Each of the 8 films that contain tellurium in the table has been treated with HSE06 in VASP 6.6.1, and the ionisation energy, electron affinity and band gap given there are the results of these calculations.

```json
[
  {"crystal": "Zn4CdTe4Se(100)", "crystal structure": "Imm2", "film": "8.6 Å", "ionisation energy (eV)": 5.9, "electron affinity (eV)": 3.34, "band gap (eV)": 2.55},
  {"crystal": "Pb3TeSe2(110)", "crystal structure": "P2/m", "film": "11.4 Å", "ionisation energy (eV)": 5.0, "electron affinity (eV)": 4.00, "band gap (eV)": 0.97},
  {"crystal": "Ag2GeTeS2(100)", "crystal structure": "Imm2", "film": "8.3 Å", "ionisation energy (eV)": 6.1, "electron affinity (eV)": 4.03, "band gap (eV)": 2.03},
  {"crystal": "TeO2(100)", "crystal structure": "P4_12_12", "film": "7.3 Å", "ionisation energy (eV)": 6.5, "electron affinity (eV)": 2.30, "band gap (eV)": 4.24},
  {"crystal": "ZnBeTe2(110)", "crystal structure": "I-42d", "film": "10.3 Å", "ionisation energy (eV)": 5.7, "electron affinity (eV)": 3.18, "band gap (eV)": 2.57},
  {"crystal": "Zn4CdTeSe4(11-20)", "crystal structure": "R3m", "film": "6.1 Å", "ionisation energy (eV)": 6.1, "electron affinity (eV)": 3.47, "band gap (eV)": 2.63},
  {"crystal": "Ge2TeSe(11-20)", "crystal structure": "R3m", "film": "6.1 Å", "ionisation energy (eV)": 5.3, "electron affinity (eV)": 4.14, "band gap (eV)": 1.12},
  {"crystal": "MgHgTe2(110)", "crystal structure": "I-42d", "film": "11.4 Å", "ionisation energy (eV)": 5.8, "electron affinity (eV)": 3.73, "band gap (eV)": 2.09}
]
```

Where the band gap is larger, the ionisation energy is usually higher too. The tendency is not without exceptions. Thus ZnBeTe2(110) has a larger band gap than Ag2GeTeS2(100) (2.57 eV against 2.03 eV), yet its ionisation energy is lower: 5.7 eV compared with 6.1 eV. Taken together, the 4 crystals that contain selenium reach a mean ionisation energy of 5.6 eV. For the remaining crystals the mean is 6.0 eV. No crystal in the table exceeds TeO2(100) in ionisation energy (6.5 eV), and none falls below Pb3TeSe2(110) (5.0 eV).